Table below has 10 elemental crystals. Columns: density and volume per atom. All values calculated with r2SCAN+rVV10 in VASP.

\begin{tabular}{lrr}
\hline
crystal & density (g/cm³) & volume per atom (Å³) \\
\hline
Mg (Cmcm) & 1.8 & 22.51 \\
Si (diamond) & 2.3 & 20.03 \\
Al (P-1) & 2.8 & 16.12 \\
Si (I4\_1/amd) & 3.1 & 15.18 \\
Si (P6/mmm) & 3.1 & 14.82 \\
Sn (diamond) & 5.6 & 34.92 \\
Te (P3\_121) & 6.2 & 34.43 \\
Zr (P6/mmm) & 6.6 & 22.90 \\
Ag (fcc) & 10.6 & 16.96 \\
Tc (fcc) & 11.3 & 14.20 \\
\hline
\end{tabular}

Sn has the largest volume per atom in the table, 34.92 Å³. Tc has the smallest, 14.20 Å³. In this table, volume per atom does not track density in any visible way. Density is the mean atomic mass divided by the volume per atom. With mass in u and volume in Å³, multiply by 1.6605 to get g/cm³.